Calculated values of defect formation energy, gap between filled and empty levels and maximum shift of a host atom across point defects in crystals that contain selenium

This table summarises the defect formation energy, gap between filled and empty levels and maximum shift of a host atom of 10 point defects in crystals that contain selenium. Each value comes from a PBEsol calculation run in VASP.

```
crystal     crystal structure                                            defect  defect formation energy (eV)  gap between filled and empty levels (eV)  max. shift of a host atom (Å)
In2SeS                      –         S-on-Se antisite, sheet, cell of 36 atoms                        -0.138                                      1.72                           0.03
Cd4SeS3                  P3m1  Se-on-S antisite (site 2 of 3), cell of 32 atoms                         0.159                                      0.74                           0.10
MgZnCd4Se6                 Cm                 Mg interstitial, cell of 37 atoms                         0.350                                      0.56                           3.15
SnSeS                  I4_1md                 Se interstitial, cell of 25 atoms                         1.104                                      0.00                           0.98
MnSe                rock salt                  H interstitial, cell of 29 atoms                         1.205                                      0.17                           0.47
Pb5SeS4                  R-3m                 Cu interstitial, cell of 31 atoms                         1.245                                      0.00                           0.28
CdHgSeS                   R3m                 Cd interstitial, cell of 29 atoms                         1.430                                      0.47                           1.19
BiSbTe2Se                   –               Bi vacancy, sheet, cell of 19 atoms                         2.122                                      0.00                           2.25
Cd2TeSe                   R3m                      Se vacancy, cell of 27 atoms                         2.843                                      0.91                           1.20
MoTeSe                      –        Mo-on-Se antisite, sheet, cell of 36 atoms                         5.463                                      0.00                           0.07
```

In terms of maximum shift of a host atom, the extremes are the Mg interstitial in MgZnCd4Se6 (3.15 Å) and the S-on-Se antisite in In2SeS (0.03 Å). Sorting by maximum shift of a host atom does not bring the defect formation energy into any recognisable order. The mean maximum shift of a host atom is 0.52 Å among the 5 crystals that contain sulfur and 1.43 Å among the rest. Defect energies are given for neutral defects, with atoms exchanged with the pure elements.